For each of 16 crystals that contain thallium, the table lists the bulk modulus, effective electron mass, effective hole mass and elastic constant C11. These are computed values, obtained with PBE as implemented in VASP 6.6.1.

| crystal | structure | bulk modulus (GPa) | electron mass (mₑ) | hole mass (mₑ) | C11 (GPa) |
|---|---|---|---|---|---|
| KTlI2 | P-3m1 | 11.9 | 0.384 | 1.27 | 16.5 |
| Tl3I2Br | P-6m2 | 14.3 | 0.270 | 0.39 | 17.4 |
| CsTlBr2 | P-3m1 | 12.9 | 0.418 | 1.66 | 17.6 |
| Tl3Br2Cl | P-6m2 | 16.6 | 0.290 | 0.43 | 19.9 |
| KTlBr2 | P-3m1 | 14.7 | 0.408 | 1.23 | 20.3 |
| CsTlCl2 | P-3m1 | 14.9 | 0.455 | 2.11 | 20.4 |
| Tl3BrCl2 | P-6m2 | 17.3 | 0.300 | 0.46 | 20.8 |
| KTlCl2 | P-3m1 | 17.2 | 0.469 | 1.38 | 24.0 |
| InTlTe2 | I4/mcm | 19.3 | 0.175 | 0.44 | 28.4 |
| TlI | CsCl type | 16.5 | 0.315 | 0.62 | 31.3 |
| TlPbI3 | cubic perovskite | 15.3 | 0.173 | 0.14 | 37.2 |
| Sr2TlAsI2 | P-6m2 | 22.5 | 0.860 | 0.79 | 37.6 |
| MgTlH3 | cubic perovskite | 39.0 | 0.254 | 0.41 | 66.1 |
| LiTlF4 | R-3m | 57.9 | 0.639 | 4.48 | 93.9 |
| Ga2TlP3 | I-4m2 | 64.8 | 0.032 | 0.07 | 125.2 |
| Al2TlP3 | I-4m2 | 69.7 | 0.114 | 0.22 | 130.6 |

Of the crystals in the table, Al2TlP3 has the highest bulk modulus (69.7 GPa) and KTlI2 the lowest (11.9 GPa). Crystals with a higher bulk modulus mostly have a higher elastic constant C11 as well.

Compare Tl3BrCl2 with TlPbI3. The bulk modulus of Tl3BrCl2 is higher (17.3 GPa against 15.3 GPa), while its elastic constant C11 is lower (20.8 GPa against 37.2 GPa), contrary to the tendency. We also find the tendency broken for Tl3Br2Cl relative to CsTlCl2. Even though the bulk modulus of Tl3Br2Cl is higher (16.6 GPa, against 14.9 GPa for CsTlCl2), the computed elastic constant C11 of Tl3Br2Cl, 19.9 GPa, is lower than the 20.4 GPa obtained for CsTlCl2. The bulk modulus falls throughout the series KTlCl2 17.2 GPa, KTlBr2 14.7 GPa, KTlI2 11.9 GPa, in which one element is taken from one row further down the same group each time.